# Mean nearest-neighbour distance, density of states near the Fermi level and formation energy for crystals of space group Im-3m

The table below gives the mean nearest-neighbour distance, density of states near the Fermi level and formation energy of 11 crystals of space group Im-3m, which I calculated with PBE in Quantum ESPRESSO 7.5. Unlike the other columns, the mean atomic mass is fixed by the formula.

| crystal | mean nearest-neighbour distance (Å) | DOS within 0.2 eV of the Fermi level (states/eV per atom) | formation energy (eV/atom) | mean atomic mass (u) |
|---|---|---|---|---|
| Al4RhRu3 | 2.600 | 0.711 | -0.761 | 64.26 |
| Ti5W3 | 2.762 | 1.675 | 0.071 | 98.86 |
| Fe5W3 | 2.574 | 1.007 | 0.162 | 103.84 |
| NiCu7 | 2.483 | 0.432 | 0.043 | 62.94 |
| Au7Mo | 2.863 | 0.441 | 0.268 | 184.34 |
| TaAu7 | 2.857 | 1.462 | 0.220 | 194.97 |
| Ta5W3 | 2.822 | 0.939 | -0.057 | 182.03 |
| W3Mo5 | 2.743 | 0.565 | -0.004 | 128.91 |
| Ta7W | 2.854 | 1.226 | -0.009 | 181.31 |
| MnAl3Ni4 | 2.507 | 0.566 | -0.502 | 46.33 |
| FeAu7 | 2.830 | 0.822 | 0.127 | 179.33 |

Of all entries, Au7Mo shows the largest mean nearest-neighbour distance (2.863 Å) and NiCu7 the smallest (2.483 Å). As a rule, a higher mean atomic mass goes with a larger mean nearest-neighbour distance in this table, with some exceptions. The tendency does not hold for Fe5W3 and Al4RhRu3. Although Fe5W3 has the higher mean atomic mass, 103.84 u compared with 64.26 u, its mean nearest-neighbour distance of 2.574 Å is smaller than the 2.600 Å of Al4RhRu3.